## Calculated minimum direct gap, electron affinity and ionisation energy for films with (10-10) faces

The table below lists minimum direct gap, electron affinity and ionisation energy for 12 films with (10-10) faces, calculated with PBEsol in VASP 6.6.1.

| crystal | crystal structure | film | minimum direct gap (eV) | electron affinity (eV) | ionisation energy (eV) |
|---|---|---|---|---|---|
| Sr2MgH6(10-10) | P-3m1 | 14.1 Å | 1.607 | 1.18 | 2.783 |
| Li2HfF6(10-10) | P-31m | 17.2 Å | 7.609 | 1.21 | 8.813 |
| NaLi2H3(10-10) | P-3m1 | 13.1 Å | 2.784 | 1.31 | 4.062 |
| BeO(10-10) | wurtzite | 14.0 Å | 5.890 | 1.32 | 7.122 |
| KTlCl2(10-10) | P-3m1 | 11.2 Å | 3.602 | 2.47 | 6.067 |
| ZnSe(10-10) | wurtzite | 6.9 Å | 1.845 | 3.83 | 5.677 |
| ZnTe(10-10) | P6_3mc | 8.7 Å | 0.509 | 3.88 | 4.386 |
| GaAs(10-10) | wurtzite | 13.9 Å | 0.785 | 4.09 | 4.879 |
| CdTe(10-10) | wurtzite | 15.9 Å | 1.118 | 4.15 | 5.268 |
| Ga4InN5(10-10) | – | 14 Å, In at the surface | 0.541 | 4.27 | 4.809 |
| In3Sb2P(10-10) | – | 12 Å, P at the surface | 0.382 | 4.54 | 4.926 |
| AgCl(10-10) | wurtzite | 7.3 Å | 1.404 | 4.75 | 6.157 |

The electron affinity is largest for AgCl(10-10), with 4.75 eV, and smallest for Sr2MgH6(10-10), with 1.18 eV. There is a tendency for the minimum direct gap to go down as the electron affinity goes up, with some exceptions. Compare AgCl(10-10) and ZnTe(10-10): electron affinity 4.75 eV and 3.88 eV, minimum direct gap 1.404 eV and 0.509 eV. Here the crystal with the larger electron affinity has the larger minimum direct gap, against the trend. The electron affinity hardly separates NaLi2H3(10-10) (1.31 eV) from BeO(10-10) (1.32 eV), while the minimum direct gap does: 2.784 eV compared with 5.890 eV.